## Zinc-doped crystals that contain tellurium: calculated gap between filled and empty levels and substitution energy

Calculated with r2SCAN in VASP, the gap between filled and empty levels and substitution energy of 14 zinc-doped crystals that contain tellurium are collected in the table below.

```
crystal      crystal structure                      defect  gap between filled and empty levels (eV)  substitution energy (eV)
MgCd5Te6                  P3m1  Zn-doped, cell of 36 atoms                                     1.400                      0.06
CdTe                  wurtzite  Zn-doped, cell of 36 atoms                                     1.220                      0.07
PbTe                 rock salt  Zn-doped, cell of 32 atoms                                     1.044                      0.59
Mg2Cd4TeSe5               P3m1  Zn-doped, cell of 48 atoms                                     0.744                      1.41
Cd2TeSe                   P3m1  Zn-doped, cell of 32 atoms                                     0.707                     -0.09
Cd2HgTe3                    Pm  Zn-doped, cell of 24 atoms                                     0.503                      0.08
Cu2HgSiTe4               I-42m  Zn-doped, cell of 40 atoms                                     0.352                     -0.62
HgCdTe2                   P3m1  Zn-doped, cell of 36 atoms                                     0.278                     -0.69
GaAgTe2                  I-42d  Zn-doped, cell of 32 atoms                                     0.000                      0.42
AlGaAg2Te4                 I-4  Zn-doped, cell of 32 atoms                                     0.000                      0.82
In2SnTe                  I-42d  Zn-doped, cell of 32 atoms                                     0.000                      0.58
Cu2HgSnTe4               I-42m  Zn-doped, cell of 32 atoms                                     0.000                     -0.63
GaBiTeO6                  P312  Zn-doped, cell of 54 atoms                                     0.000                      2.81
Sc2Ge2Te4Se                 Cm  Zn-doped, cell of 36 atoms                                     0.000                      3.09
```

For Zn-doped PbTe and Zn-doped In2SnTe, substitution energy is almost identical at 0.59 eV and 0.58 eV, whereas gap between filled and empty levels differs clearly, at 1.044 eV and 0.000 eV. Substitution energy and gap between filled and empty levels do not appear to be related in any clear way here.